Consider the following 19 crystals of space group Pnma. Their net spin moment per atom and volume per atom were calculated using VASP at the PBE+U level, and the results are given in the table. The mean atomic mass is simply worked out from the formula, and so stands apart from the calculated values.

| crystal | net moment per atom (μB) | mean atomic mass (u) | volume per atom (Å³) |
|---|---|---|---|
| MgNiSiO4 | 0.000 | 25.01 | 10.5 |
| CrSO3F | 0.000 | 25.18 | 15.4 |
| VFeBO4 | 0.286 | 25.94 | 10.4 |
| CrCuF5 | 0.571 | 30.08 | 13.7 |
| CoRhBO4 | 0.000 | 33.81 | 9.7 |
| ZnCoGeO4 | 0.000 | 37.28 | 11.5 |
| GdSO4F | 1.000 | 38.90 | 14.1 |
| MnFeAuO4 | 1.143 | 53.11 | 12.0 |
| RbNiPbO4 | 0.000 | 59.34 | 17.7 |
| BaNiBiO4 | 0.000 | 67.00 | 17.4 |
| GdRhB2 | 1.755 | 70.44 | 12.9 |
| EuLu2O4 | 1.000 | 80.84 | 14.0 |
| LiEuRh | 2.325 | 87.27 | 21.1 |
| Gd3GaP3 | 3.122 | 90.63 | 23.0 |
| GdMnCu4Pb | 0.510 | 96.22 | 16.9 |
| GdRuGe | 2.418 | 110.32 | 19.3 |
| GdCoSb | 2.101 | 112.65 | 20.7 |
| EuIrGe | 2.362 | 138.94 | 20.5 |
| EuTlPd | 2.374 | 154.25 | 25.7 |

If we group together the 10 crystals that contain oxygen, their net spin moments per atom average 0.343 μB. The other crystals average 1.949 μB. The net spin moment per atom and the mean atomic mass broadly rise together: the crystals with a larger net spin moment per atom are, for the most part, those with a higher mean atomic mass. Compare CrCuF5 with BaNiBiO4. The net spin moment per atom of CrCuF5 is larger (0.571 μB against 0.000 μB), while its mean atomic mass is lower (30.08 u against 67.00 u).